Computed Debye temperature and volume per atom, crystals that contain indium

The table lists Debye temperature and volume per atom for 12 crystals that contain indium, calculated with r2SCAN in the unnamed code. The mean atomic mass is not a calculated result. It follows from the formula.

| crystal | elastic Debye temperature (K) | mean atomic mass (u) | volume per atom (Å³) |
|---|---|---|---|
| LaIn (CsCl type) | 191.3 | 126.9 | 31.01 |
| ScInN2 (R-3m) | 612.3 | 46.9 | 11.99 |
| Cs2InBiBr6 (Fm-3m) | 124.0 | 106.9 | 41.16 |
| GaIn2N3 (P3m1) | 433.3 | 56.9 | 14.17 |
| In2O3 (R-3c) | 439.9 | 55.5 | 12.75 |
| In2CuBiSe2 (I-4m2) | 183.1 | 110.0 | 28.85 |
| MgIn4CdO8 (F-43m) | 410.8 | 51.7 | 13.37 |
| Cs2InSbBr6 (Fm-3m) | 136.0 | 98.2 | 39.74 |
| Al2GaIn3N6 (P31m) | 518.3 | 46.0 | 13.09 |
| InP (wurtzite) | 301.7 | 72.9 | 25.76 |
| Al2InSbAs2 (P3m1) | 299.8 | 73.4 | 26.69 |
| Sc4AlInN6 (C2/m) | 795.0 | 33.8 | 11.09 |

Where the Debye temperature is higher, the volume per atom is smaller in most cases. LaIn and In2CuBiSe2 run against this: LaIn has the higher Debye temperature (191.3 K against 183.1 K), yet its volume per atom is larger, 31.01 Å³ against 28.85 Å³.